The following table holds calculated elastic constant C11, electronic permittivity, elastic constant C44 and volume per atom for 10 crystals that contain aluminium. The calculations used PBEsol and were run in Quantum ESPRESSO 7.5.

| crystal | structure | C11 (GPa) | electronic relative permittivity | C44 (GPa) | volume per atom (Å³) |
|---|---|---|---|---|---|
| Al2GaN3 | I4/mmm | 574.57 | 5.985 | 271 | 8.67 |
| YAlN2 | R-3m | 349.86 | 8.184 | 107 | 11.30 |
| ScAl2InO6 | P-3m1 | 313.01 | 4.040 | 124 | 10.60 |
| ScAl2N3 | P3m1 | 307.93 | 5.631 | 28 | 11.69 |
| Sc2AlInN4 | P3m1 | 240.92 | 6.436 | 59 | 13.45 |
| YAlN2 | P3m1 | 201.07 | 6.254 | 35 | 14.02 |
| Al3As2P | P3m1 | 140.46 | 9.145 | 37 | 22.04 |
| AlAuS2 | R-3m | 113.60 | 8.132 | 12 | 19.06 |
| CaAl2S4 | I-4 | 88.70 | 5.081 | 20 | 21.99 |
| AlSb | zinc blende | 81.51 | 11.980 | 37 | 29.15 |

Crystals with a higher elastic constant C44 tend to have a higher elastic constant C11 as well, though not without exception. Al3As2P and ScAl2N3 depart from this pattern. The elastic constant C44 is higher for Al3As2P (37 GPa) than for ScAl2N3 (28 GPa), yet the elastic constant C11 of Al3As2P, at 140.46 GPa, is lower than the 307.93 GPa found for ScAl2N3. With 271 GPa, Al2GaN3 has the highest elastic constant C44 of all, while the elastic constant C44 of AlAuS2, 12 GPa, is the lowest in the table.